### Calculated maximum shift of a host atom, density of states near the Fermi level and defect formation energy of hydrogen interstitials

Each row gives the calculated maximum shift of a host atom, density of states near the Fermi level and defect formation energy of one of 8 hydrogen interstitials (r2SCAN, the unnamed code).

```
crystal    crystal structure                            defect  max. shift of a host atom (Å)  DOS within 0.4 eV of the Fermi level (states/eV per atom)  defect formation energy (eV)
Ti                       fcc  H interstitial, cell of 37 atoms                          0.032                                                        1.5                          −0.8
TaNbCo6                P-6m2  H interstitial, cell of 25 atoms                          0.033                                                        0.8                          −0.1
CrMo3N4                P-6m2  H interstitial, cell of 33 atoms                          0.053                                                        0.5                           1.6
HfTi7Si8                  Pm  H interstitial, cell of 33 atoms                          0.060                                                        0.4                           0.2
Pt4Si3Ge                  Pm  H interstitial, cell of 33 atoms                          0.282                                                        0.2                           1.4
ThPd3               P6_3/mmc  H interstitial, cell of 33 atoms                          0.086                                                        0.2                           0.2
ZrReSi                 P-62m  H interstitial, cell of 28 atoms                          0.067                                                        0.2                           0.0
Si5Ge5Pb2               P3m1  H interstitial, cell of 37 atoms                          0.463                                                        0.1                           1.1
```

The maximum shift of a host atom is largest for the H interstitial in Si5Ge5Pb2, at 0.463 Å, and smallest for the H interstitial in Ti, at 0.032 Å. Crystals with a larger maximum shift of a host atom mostly have a lower density of states near the Fermi level. The 4 crystals that contain silicon have a mean maximum shift of a host atom of 0.218 Å, the others one of 0.051 Å. The energies given are those of neutral defects, taking atoms from or giving them to the pure elements.